## Crystals of space group I4/m: formation energy, lattice parameter c and volume per atom

Below are the formation energy, lattice parameter c and volume per atom of 6 crystals of space group I4/m. They were calculated with r2SCAN+SOC. The program was the unnamed code. The mean atomic mass is fixed by the composition. It was not calculated.

| crystal | formation energy (eV/atom) | c (Å) | volume per atom (Å³) | mean atomic mass (u) |
|---|---|---|---|---|
| HfTi4N4 | -1.772 | 4.221 | 10.9 | 47.33 |
| Zr5Se4 | -1.288 | 3.662 | 22.2 | 85.78 |
| Ta4NbC4 | -0.749 | 4.473 | 12.1 | 96.08 |
| TaAg4 | 0.406 | 4.180 | 17.1 | 122.49 |
| Hf5Se4 | -1.058 | 3.513 | 21.1 | 134.26 |
| TaPt4 | -0.578 | 3.926 | 15.5 | 192.25 |

The table shows a tendency. The volume per atom mostly falls as the lattice parameter c grows. Compare Zr5Se4 with Hf5Se4. The lattice parameter c is larger for Zr5Se4 (3.662 Å against 3.513 Å). The volume per atom is larger for Zr5Se4 (22.2 Å³ against 21.1 Å³). This runs against the tendency. No crystal in the table has a lattice parameter c above that of Ta4NbC4, which is 4.473 Å. None has a lattice parameter c below that of Hf5Se4, which is 3.513 Å.